Crystals with the bcc structure: longitudinal speed of sound and lattice parameter a

The table lists the longitudinal speed of sound and lattice parameter a of 6 crystals with the bcc structure, all calculated with SevenNet-0 in SevenNet.

| crystal | longitudinal speed of sound (km/s) | a (Å) |
|---|---|---|
| K | 2.5 | 5.331 |
| Ta | 3.6 | 3.320 |
| W | 4.3 | 3.190 |
| Sb | 2.8 | 3.784 |
| Fe | 4.6 | 2.846 |
| Mo | 5.2 | 3.167 |

- The highest longitudinal speed of sound in the table belongs to Mo (5.2 km/s), the lowest to K (2.5 km/s).
- Taken over the whole table, a lower longitudinal speed of sound is mostly found together with a larger lattice parameter a.
- An exception is Mo against Fe: Mo has the larger lattice parameter a of the two (3.167 Å against 2.846 Å), yet its longitudinal speed of sound of 5.2 km/s is higher than that of Fe (4.6 km/s).